# Isotopically pure lattice thermal conductivity at 300 K and mean nearest-neighbour distance for a set of crystals with the rock-salt structure

This table holds the isotopically pure lattice thermal conductivity at 300 K and mean nearest-neighbour distance that I calculated for 8 crystals with the rock-salt structure. The calculations were done with PET-MAD-S 1.6 in UPET.

| crystal | lattice thermal conductivity at 300 K, single isotopes (W/(m K)) | mean nearest-neighbour distance (Å) |
|---|---|---|
| CaO | 27.43 | 2.3992 |
| CaS | 26.13 | 2.8530 |
| SrSe | 17.02 | 3.1350 |
| LiF | 14.32 | 2.0027 |
| SrTe | 9.97 | 3.3450 |
| BaTe | 8.26 | 3.5219 |
| KF | 7.26 | 2.6604 |
| NaCl | 5.41 | 2.8013 |

I find the largest mean nearest-neighbour distance for BaTe (3.5219 Å) and the smallest for LiF (2.0027 Å). In this table, knowing the mean nearest-neighbour distance of a crystal tells me little about its isotopically pure lattice thermal conductivity at 300 K.